**Ionisation energy, electron affinity and band gap of films that contain arsenic**

The table below lists the ionisation energy, electron affinity and band gap of 12 films that contain arsenic. All values were calculated with HSE06 in VASP. For the geometry, structures that had previously been relaxed with PBEsol were used.

```
crystal           crystal structure                     film  ionisation energy (eV)  electron affinity (eV)  band gap (eV)
In2SbAs(11-20)                  R3m                    4.5 Å                    5.31                    3.36           1.95
Al4AsP3(010)                     Cm                    3.9 Å                    6.42                    3.52           2.90
AlInAsP(11-20)                 P3m1                    8.2 Å                    5.89                    3.54           2.35
AlAs(11-20)                wurtzite                    8.0 Å                    5.98                    3.63           2.35
Ga3Sb2As(100)                 I-4m2                   10.6 Å                    4.91                    3.79           1.12
Al5Sb3As2(11-20)                  –  11 Å, As at the surface                    5.65                    3.80           1.85
Ga4InAs5(100)                   I-4                   18.2 Å                    5.31                    3.89           1.43
Cd2AsCl(11-20)                 P3m1                    8.9 Å                    5.53                    4.09           1.44
Al3AsP2(11-20)                 P3m1                    7.8 Å                    6.09                    4.14           1.95
Al2SbAs(11-20)                  R3m                   10.5 Å                    5.39                    4.34           1.05
Ga2InAs2P(11-20)               P3m1                    6.1 Å                    5.53                    4.55           0.98
AsP(11-20)                        –   9 Å, As at the surface                    5.25                    4.68           0.57
```

I found that a larger band gap usually went together with a higher ionisation energy. In2SbAs(11-20) and Ga2InAs2P(11-20) went against this. With 1.95 eV, In2SbAs(11-20) had a larger band gap than Ga2InAs2P(11-20), which had 0.98 eV. Even so, the ionisation energy of In2SbAs(11-20), 5.31 eV, was lower than that of Ga2InAs2P(11-20), 5.53 eV.